We ran WC calculations in SIESTA on 11 crystals of space group R-3c and collected their minimum direct gap, density and lattice parameter a in the table below. We list the mean atomic mass for reference only, since it comes from the formula and not from the calculations.

| crystal | minimum direct gap (eV) | density (g/cm³) | a (Å) | mean atomic mass (u) |
|---|---|---|---|---|
| ZnCO3 | 4.75 | 4.48 | 4.67 | 25 |
| MgCO3 | 5.48 | 2.98 | 4.67 | 17 |
| LuBO3 | 5.40 | 6.93 | 4.91 | 47 |
| CaCO3 | 4.98 | 2.73 | 4.99 | 20 |
| Rh2O3 | 0.87 | 8.00 | 5.14 | 51 |
| LaAlO3 | 3.84 | 6.53 | 5.36 | 43 |
| AlBiO3 | 2.56 | 8.70 | 5.38 | 57 |
| LiBiO3 | 0.33 | 7.03 | 5.52 | 53 |
| ScBiO3 | 2.01 | 7.69 | 5.75 | 60 |
| Y2O3 | 4.51 | 5.22 | 5.77 | 45 |
| LuBSe3 | 1.94 | 5.91 | 6.42 | 85 |

Averaged over the 3 crystals that contain carbon, the lattice parameter a is 4.78 Å, compared with 5.53 Å for the remaining ones. Crystals with a higher mean atomic mass tend to have a larger lattice parameter a as well, though this is a tendency and not a strict rule. Take AlBiO3 (mean atomic mass 57 u, lattice parameter a 5.38 Å) and Y2O3 (mean atomic mass 45 u, lattice parameter a 5.77 Å). The first has the higher mean atomic mass, but its lattice parameter a is smaller, which goes against the trend. LuBO3 and LaAlO3 likewise do not follow the tendency. Although LuBO3 has the higher mean atomic mass of the two (47 u versus 43 u), LuBO3 has a smaller lattice parameter a, with 4.91 Å versus 5.36 Å for LaAlO3.